Calculated maximum atomic spin moment and defect formation energy for 10 iron vacancies. Method PBE, program VASP.

| crystal | crystal structure | defect | max. spin moment of an atom (μB) | defect formation energy (eV) |
|---|---|---|---|---|
| TiFeO3 | R3c | Fe vacancy, cell of 39 atoms | 3.64 | -0.297 |
| FePt | R-3m | Fe vacancy, cell of 31 atoms | 2.94 | 1.352 |
| BaFe2S4 | I4/m | Fe vacancy, cell of 27 atoms | 2.62 | 3.010 |
| Fe2Ni3 | R-3m | Fe vacancy, cell of 34 atoms | 2.61 | 1.655 |
| AlFe2Co | P4/mmm | Fe vacancy, cell of 31 atoms | 2.48 | 1.685 |
| AlFe3 | Fm-3m | Fe vacancy (next to 4 Al and 4 Fe), cell of 31 atoms | 2.40 | 0.920 |
| FeTe | NiAs type | Fe vacancy, cell of 31 atoms | 2.25 | -0.426 |
| AlFe | CsCl type | Fe vacancy, cell of 31 atoms | 1.93 | 0.754 |
| Lu2Al3Fe | R-3m | Fe vacancy, cell of 23 atoms | 1.82 | 1.337 |
| ZnFeNiO4 | Imma | Fe vacancy, cell of 27 atoms | 1.75 | 3.904 |

Maximum atomic spin moment and defect formation energy show no consistent trend here.